**Computed maximum atomic spin moments for crystals that contain tantalum**

I computed the maximum atomic spin moments for 10 crystals that contain tantalum with PBEsol, using CP2K, and collect the results in the following table. I took the crystal structures from earlier relaxations with r2SCAN. I obtained the mean atomic mass from the formula of each crystal, not from the calculations.

\begin{tabular}{lrrr}
\hline
crystal & structure & mean atomic mass (u) & max. spin moment of an atom (μB) \\
\hline
Ba2TaFeO6 & P4/mmm & 60.7 & 3.76 \\
TaCrN2 & P4/mmm & 65.2 & 2.97 \\
Ta2CoO6 & P4\_2/mnm & 57.4 & 2.67 \\
Ta2NbVSe8 & P-1 & 94.8 & 2.41 \\
TaVO4 & I4\_1md & 49.3 & 2.09 \\
TiTa2Cr2C5 & I4/mmm & 57.4 & 2.09 \\
Ta2Nb2CrN5 & P-6m2 & 67.0 & 1.01 \\
TiTaO4 & I-4m2 & 48.8 & 0.79 \\
TiTaO4 & Pmmm & 48.8 & 0.56 \\
HfTi2TaO8 & Pm & 48.6 & 0.50 \\
\hline
\end{tabular}

- In most cases, the crystal with the higher mean atomic mass also has the larger maximum atomic spin moment.
- Not every pair follows this. For Ta2Nb2CrN5 the mean atomic mass is 67.0 u and for Ta2CoO6 it is 57.4 u, so Ta2Nb2CrN5 has the higher mean atomic mass, yet the maximum atomic spin moment of Ta2Nb2CrN5, 1.01 μB, is smaller than that of Ta2CoO6, 2.67 μB.
- Likewise, Ta2NbVSe8 has a higher mean atomic mass than Ba2TaFeO6 (94.8 u against 60.7 u), but I find its maximum atomic spin moment to be smaller: 2.41 μB against 3.76 μB.